The table lists substitution energy and change in volume per atom for 9 point defects in crystals that contain chromium, all calculated with PBEsol in VASP.

\begin{tabular}{lrrrr}
\hline
crystal & crystal structure & defect & substitution energy (eV) & change in volume (\%) \\
\hline
ZnCr2O4 & I4\_1/amd & In-doped, cell of 28 atoms & 1.85 & 3.20 \\
NbCr2 & cubic Laves & Cu-doped, cell of 24 atoms & 0.60 & -0.11 \\
CrCuS2 & R3m & As-doped, cell of 28 atoms & 1.73 & 0.67 \\
Cr2CdO4 & spinel & In-doped, cell of 28 atoms & 0.46 & 0.49 \\
MnCr2O4 & spinel & Al-doped, cell of 28 atoms & -1.98 & -1.72 \\
Li2Cr3TeO8 & R-3m & Mn-doped, cell of 28 atoms & 0.92 & 0.69 \\
CrSi2 & P6\_222 & Re-doped, cell of 27 atoms & 0.79 & 1.56 \\
Cr2CdSe4 & spinel & Ti-doped, cell of 28 atoms & -1.34 & 0.87 \\
MgVCrO4 & Imma & Pb-doped, cell of 28 atoms & 5.01 & 5.60 \\
\hline
\end{tabular}

As a rule, a larger change in volume per atom goes with a higher substitution energy in this table. Compare Re-doped CrSi2 with As-doped CrCuS2: Re-doped CrSi2 has the larger change in volume per atom, 1.56 % against 0.67 %, and still its substitution energy (0.79 eV) is lower than that of As-doped CrCuS2 (1.73 eV). Ti-doped Cr2CdSe4 and Cu-doped NbCr2 also go against the tendency. The change in volume per atom of Ti-doped Cr2CdSe4 is larger, 0.87 % compared with -0.11 %, but the substitution energy of Ti-doped Cr2CdSe4 is lower, -1.34 eV compared with 0.60 eV. Looking at the substitution energy alone, the range runs from -1.98 eV for Al-doped MnCr2O4 to 5.01 eV for Pb-doped MgVCrO4.